LDA calculations in VASP 6.6.1 supply the mean nearest-neighbour distance and interlayer binding energy for the 6 sheets that contain sulfur of this table.

| crystal | form | mean nearest-neighbour distance (Å) | binding energy of the two layers (J/m²) |
|---|---|---|---|
| NbSeS | parallel, Se over S | 2.50 | 0.16 |
| MoTeS | turned 180°, S over Mo | 2.50 | 0.25 |
| SnS2 | parallel, S over S | 2.56 | 0.07 |
| ZrSeS | parallel, Se over Se | 2.58 | 0.22 |
| ZrS2 | parallel, S over a deeper S | 2.53 | 0.21 |
| WS2 | parallel, S over W | 2.39 | 0.20 |

The interlayer binding energy does not follow the mean nearest-neighbour distance in any clear way here.